## Point defects in crystals that contain aluminium: density of states near the Fermi level and defect formation energy

GPAW was used with PBE to calculate density of states near the Fermi level and defect formation energy. The calculations cover 9 point defects in crystals that contain aluminium. The table below gives the results.

```
crystal      crystal structure                                                                             defect  DOS within 0.4 eV of the Fermi level (states/eV per atom)  defect formation energy (eV)
AlGa4Sb3As2                R3m                                  Al-on-Sb antisite (site 3 of 3), cell of 30 atoms                                                        0.2                         1.597
AlInSbN                    R3m                                                  Al interstitial, cell of 29 atoms                                                        0.2                         0.135
NbAl10Mo                   R-3                                                Al-on-Mo antisite, cell of 48 atoms                                                        0.3                         2.280
Al12CoRu                  Amm2                              Al vacancy (next to 10 Al and 1 Ru), cell of 27 atoms                                                        0.3                         0.097
BaAl4                     Immm  Al vacancy (4-fold site), −3% biaxial strain in the (100) plane, cell of 24 atoms                                                        0.3                         0.694
Al8Cu3Rh                    C2                               Cu vacancy (next to 8 Al and 2 Cu), cell of 35 atoms                                                        0.4                         0.983
Al5AuW2                 P4/mmm                         Al-on-W antisite (next to 8 Al and 4 Au), cell of 32 atoms                                                        0.4                         0.105
Ta3Al5                    Pmmm                                         Al vacancy (site 2 of 4), cell of 31 atoms                                                        0.5                         1.467
Ga3AlAs4                 Pm-3m                                                       Ga vacancy, cell of 31 atoms                                                        0.5                         1.058
```

In this table, the defect formation energy and the density of states near the Fermi level show no clear relation. Of all crystals in the table, the Al-on-Mo antisite in NbAl10Mo has the highest defect formation energy, with 2.280 eV. The Al vacancy in Al12CoRu has the lowest, with 0.097 eV. The workflow treats the defects as neutral. The reference for exchanged atoms is the pure elements.